**Calculated elastic constant C33, elastic constant C13 and minimum optical phonon frequency for crystals of three elements**

The 9 crystals of three elements in the table below are compared by their elastic constant C33, elastic constant C13 and minimum optical phonon frequency. Every entry is a calculated value, obtained with r2SCAN+D3(BJ) as implemented in GPAW 26.7.0.

```
crystal	structure	C33 (GPa)	C13 (GPa)	min. optical phonon at Γ (cm⁻¹)
ZnHgS2	P6_3mc	130.29	51	24.17
Zn4TeS3	P3m1	143.02	41	41.01
LiInS2	I-42d	61.37	38	86.11
KNaTe	P4/nmm	31.85	14	61.41
LaAlTe3	P3m1	35.81	14	32.13
In4Se3S	P3m1	33.99	13	20.12
Al4Se3S	P3m1	32.73	9	21.94
Al2TeSe	P6_3mc	30.88	8	18.55
NaHgP	P6_3mc	39.44	7	22.04
```

There is a general tendency for the minimum optical phonon frequency to be higher where the elastic constant C13 is higher. One departure from the rule concerns ZnHgS2 and KNaTe. Although ZnHgS2 has the higher elastic constant C13 (51 GPa, compared with 14 GPa), its minimum optical phonon frequency of 24.17 cm⁻¹ is lower than the 61.41 cm⁻¹ of KNaTe. One more counterexample is found in In4Se3S and NaHgP. Even though In4Se3S has the higher elastic constant C13 of the two (13 GPa versus 7 GPa), the minimum optical phonon frequency of In4Se3S is lower, at 20.12 cm⁻¹ compared with 22.04 cm⁻¹. The highest minimum optical phonon frequency in the table belongs to LiInS2 (86.11 cm⁻¹), the lowest to Al2TeSe (18.55 cm⁻¹). For the 3 members of the table that contain selenium, the mean minimum optical phonon frequency comes to 20.20 cm⁻¹. The other crystals reach a mean of 44.48 cm⁻¹.